# Films that contain selenium: density of states near the Fermi level and surface energy

Using PBE as implemented in GPAW 26.7.0, the density of states near the Fermi level and surface energy of 21 films that contain selenium were calculated. The results are shown below.

```
crystal         crystal structure    film  DOS within 0.2 eV of the Fermi level (states/eV per atom)  surface energy (J/m²)
ZnNiSe2(11-20)               R-3m   3.6 Å                                                       1.18                   0.33
RhSe2(001)                   Pa-3   6.1 Å                                                       1.03                   0.49
Cu3SbSe4(100)               I-42m  14.3 Å                                                       0.60                   0.61
Co2SeC(100)                Pmn2_1   4.2 Å                                                       1.03                   1.13
Nb2Se3(010)                P2_1/m   6.9 Å                                                       0.46                   0.74
Ta2SeC(11-20)               P-6m2   9.5 Å                                                       0.42                   1.58
PdTeSe(010)                  C2/m   4.0 Å                                                       0.63                   0.35
CoPdSeO(11-20)                R3m   9.5 Å                                                       0.70                   0.34
NiAsSe(001)                 P2_13  11.8 Å                                                       0.50                   0.47
CoPtSeO(11-20)                R3m   4.7 Å                                                       0.97                   0.64
CrSe(10-10)             NiAs type  13.1 Å                                                       0.46                   0.47
TaNbSe8(100)                 P422  12.0 Å                                                       0.42                   0.07
AgTe2Se(100)               I4/mmm   5.8 Å                                                       0.38                   0.28
Na2SeO(110)                P4/mmm   4.1 Å                                                       1.05                   0.34
CuSe(10-10)             NiAs type  13.4 Å                                                       0.69                   0.41
LuSe(110)               rock salt  11.9 Å                                                       0.54                   0.73
Ga2NiSe4(101)               I-42m  14.8 Å                                                       0.47                   0.38
Pt3Te2Se4(010)               C2/m   7.7 Å                                                       0.51                   0.72
CuSe2(110)                   Pnnm   7.9 Å                                                       0.52                   0.40
FeHSe2(010)                  Pnnm   5.9 Å                                                       0.77                   0.25
Ni3Se4(110)                  C2/m  10.4 Å                                                       0.58                   0.36
```

The density of states near the Fermi level does not follow the surface energy in any clear way here. The density of states near the Fermi level ranges from 0.38 states/eV per atom for AgTe2Se(100) to 1.18 states/eV per atom for ZnNiSe2(11-20). For the 3 crystals in the table that contain oxygen, the mean density of states near the Fermi level comes to 0.91 states/eV per atom. The remaining crystals have a mean of 0.62 states/eV per atom.